Here we have 8 films with (110) faces, and for each of them the minimum direct gap and mean nearest-neighbour distance as calculated with revPBE. The calculations were run in SIESTA.

```json
[
  {"crystal": "TiO2(110)", "crystal structure": "C2/m", "film": "10.7 Å", "minimum direct gap (eV)": 2.768, "mean nearest-neighbour distance (Å)": 1.8379},
  {"crystal": "BP(110)", "crystal structure": "zinc blende", "film": "8.0 Å", "minimum direct gap (eV)": 1.290, "mean nearest-neighbour distance (Å)": 1.9515},
  {"crystal": "CuInS2(110)", "crystal structure": "I-42d", "film": "5.9 Å", "minimum direct gap (eV)": 1.091, "mean nearest-neighbour distance (Å)": 2.3509},
  {"crystal": "Ga2AsP(110)", "crystal structure": "–", "film": "8 Å, P at the surface", "minimum direct gap (eV)": 1.323, "mean nearest-neighbour distance (Å)": 2.4279},
  {"crystal": "BeTe(110)", "crystal structure": "zinc blende", "film": "5.9 Å", "minimum direct gap (eV)": 1.700, "mean nearest-neighbour distance (Å)": 2.4367},
  {"crystal": "GaAs(110)", "crystal structure": "–", "film": "8 Å, As at the surface", "minimum direct gap (eV)": 1.231, "mean nearest-neighbour distance (Å)": 2.4887},
  {"crystal": "Ga2SbAs(110)", "crystal structure": "–", "film": "8 Å, Sb at the surface", "minimum direct gap (eV)": 0.823, "mean nearest-neighbour distance (Å)": 2.5204},
  {"crystal": "CdBiS2Br(110)", "crystal structure": "C2/m", "film": "7.8 Å", "minimum direct gap (eV)": 2.072, "mean nearest-neighbour distance (Å)": 2.6311}
]
```

Of all the crystals listed, TiO2(110) has the largest minimum direct gap (2.768 eV) and Ga2SbAs(110) the smallest (0.823 eV). In this set, the minimum direct gap does not follow the mean nearest-neighbour distance in any recognisable way. Among the crystals, 3 contain gallium. Their mean minimum direct gap is 1.126 eV, whereas that of the others is 1.784 eV.